### Table of change in volume per atom and distance to the site's neighbours for point defects in crystals that contain tungsten

The following table holds calculated values. It gives the change in volume per atom and distance to the site's neighbours for 13 point defects in crystals that contain tungsten. The calculations used r2SCAN+rVV10 in the unnamed code.

```
crystal	crystal structure	defect	change in volume (%)	mean distance to neighbours (Å)
WO3	P6/mmm	16.7% Mn	-1.9	1.86
AlWO4	C2/m	25% Co	1.8	2.00
WMoN2	P3m1	B-doped, cell of 32 atoms	0.6	2.17
TaWN2	Pmm2	16.7% C	0.4	2.20
SrWO4	I4_1/a	10% Lu	-2.3	2.37
WMoS4	P-3m1	P-doped, cell of 48 atoms	-0.5	2.41
ReWTeS3	P2_1/m	Se-doped, cell of 24 atoms	0.6	2.53
W2Mo2Te5Se2S	Cm	As-doped, cell of 24 atoms	-1.4	2.53
VWS4	P-6m2	6.25% Br	0.5	2.57
NbWSe3S	Pmm2	Sb-doped, cell of 24 atoms	3.2	2.65
WS2	P6_3/mmc	La-doped, cell of 24 atoms	6.5	2.68
TaWSe2S2	P3m1	I-doped, cell of 24 atoms	0.0	2.76
WMo3Te7Se	P3m1	14.3% Sb	-1.7	2.77
```

In this table, the distance to the site's neighbours and the change in volume per atom show no clear relation. The 3 crystals that contain oxygen have a mean distance to the site's neighbours of 2.08 Å. The remaining crystals have a mean of 2.53 Å.